Scope: 10 crystals that contain lithium. Quantities: mean nearest-neighbour distance and band gap. Method: PBEsol, run in VASP. The mean atomic mass is not a calculated result. It follows from the chemical formula.

```
crystal        structure  mean nearest-neighbour distance (Å)  mean atomic mass (u)  band gap (eV)
LiMgInNi           F-43m                                 2.71                  51.2          0.000
LiY2MgNi            Cmmm                                 2.77                  53.5          0.000
Li2In4Bi2Se3S         C2                                 2.58                  96.7          0.000
LiAgSnN2           P-4m2                                 2.16                  52.3          0.000
Li6SbAs             R-3m                                 2.66                  29.8          0.823
LiCuCl2           Pmn2_1                                 2.30                  35.3          1.598
LiHf2SbO6          I-42m                                 2.13                  58.2          1.789
NaLiTa2Ge2O10         C2                                 1.85                  43.6          3.377
NaLiH2            P4/mmm                                 2.23                   8.0          3.503
LiAlSi2O6           C2/c                                 1.69                  18.6          5.448
```

LiY2MgNi has the largest mean nearest-neighbour distance in the table, 2.77 Å, and LiAlSi2O6 the smallest, 1.69 Å. Crystals with a larger band gap mostly have a smaller mean nearest-neighbour distance. Compare Li6SbAs and LiAgSnN2. The band gap is 0.823 eV for Li6SbAs and 0.000 eV for LiAgSnN2, and the mean nearest-neighbour distance is 2.66 Å for Li6SbAs and 2.16 Å for LiAgSnN2. The crystal with the larger band gap thus has the larger mean nearest-neighbour distance, against the tendency.